For 6 films that contain aluminium, the table lists maximum atomic spin moment, mean nearest-neighbour distance, surface energy and band gap. These are calculated values, obtained with PBEsol in VASP.

```
crystal,crystal structure,film,max. spin moment of an atom (μB),mean nearest-neighbour distance (Å),surface energy (J/m²),band gap (eV)
AlFeCo2(110),Heusler,8.0 Å,2.718,2.377,2.604,0.0
Al2CoPt(001),P2_1,9.4 Å,0.000,2.417,2.398,0.0
TiTaAl3Co(010),Amm2,7.5 Å,0.000,2.523,1.959,0.0
MnAlPt(11-20),P6_3/mmc,4.3 Å,3.563,2.572,1.854,0.0
AlFe2Co(110),P4/mmm,3.9 Å,2.455,2.358,2.287,0.0
MnAl2FeSn2(001),P-4m2,6.0 Å,2.332,2.579,1.024,0.0
```

The mean nearest-neighbour distance is largest for MnAl2FeSn2(001), at 2.579 Å, and smallest for AlFe2Co(110), at 2.358 Å. If you compare two crystals, the one with the larger mean nearest-neighbour distance usually has the lower surface energy. There are exceptions, such as AlFeCo2(110) compared with AlFe2Co(110). The mean nearest-neighbour distance is larger for AlFeCo2(110), at 2.377 Å rather than 2.358 Å, and yet the surface energy is higher, at 2.604 J/m² rather than 2.287 J/m². Compare MnAlPt(11-20) and MnAl2FeSn2(001): nearly equal in mean nearest-neighbour distance (2.572 Å, 2.579 Å), yet clearly apart in surface energy (1.854 J/m², 1.024 J/m²).